**A look at work function and maximum atomic spin moment in films that contain titanium**

Here are 6 films that contain titanium, each with its work function and maximum atomic spin moment. The numbers come from calculations with PBEsol+SOC, run in VASP 6.6.1. Before these calculations, the structures had already been relaxed with PBEsol.

| crystal | crystal structure | film | work function (eV) | max. spin moment of an atom (μB) |
|---|---|---|---|---|
| Ti2Co3Pt15(111) | – | 11 Å, Ti at the surface | 5.4 | 1.973 |
| TiNbCo(001) | – | 10 Å, Nb at the surface | 4.5 | 0.820 |
| Ti2Co(001) | – | 10 Å, Ti at the surface | 4.2 | 0.097 |
| ZrTiCo(001) | – | 10 Å, Zr at the surface | 4.0 | 0.821 |
| TiCoGe(10-10) | P-62m | 5.3 Å | 3.9 | 0.714 |
| TiVCo(001) | – | 10 Å, V at the surface | 3.8 | 1.554 |

Ti2Co3Pt15(111) has the largest work function in the table. The smallest belongs to TiVCo(001). Sorting the crystals by maximum atomic spin moment does not sort them by work function in any recognisable way.